For 7 crystals that contain oxygen, the bulk modulus, elastic constant C33, shear modulus and Fermi velocity were calculated with PBEsol, using VASP 6.6.1. The results are given in the table below.

| crystal | bulk modulus (GPa) | C33 (GPa) | shear modulus (GPa) | mean Fermi velocity (×10⁵ m/s) |
|---|---|---|---|---|
| CdCuO2 (P-4m2) | 130.6 | 112.91 | 31 | 4.80 |
| SrCrO2 (P4/mmm) | 119.5 | 133.32 | 67 | 2.23 |
| LiTiO2 (P4/mmm) | 210.2 | 608.86 | 134 | 5.65 |
| SrPdO2 (P4/mmm) | 122.4 | 142.49 | 61 | 2.55 |
| CaCuO2 (P4/mmm) | 134.5 | 190.42 | 70 | 6.71 |
| KO2 (I4/mmm) | 29.3 | 94.84 | 10 | 1.29 |
| CdPdO2 (P4/mmm) | 150.1 | 150.77 | 31 | 3.53 |

As a general tendency, the bulk modulus is higher where the Fermi velocity is higher. An exception is found in CdCuO2 and CdPdO2: although the Fermi velocity of CdCuO2 is higher (4.80 ×10⁵ m/s against 3.53 ×10⁵ m/s), its bulk modulus is lower than that of CdPdO2 (130.6 GPa against 150.1 GPa). The Fermi velocity is highest for CaCuO2, at 6.71 ×10⁵ m/s, and lowest for KO2, at 1.29 ×10⁵ m/s.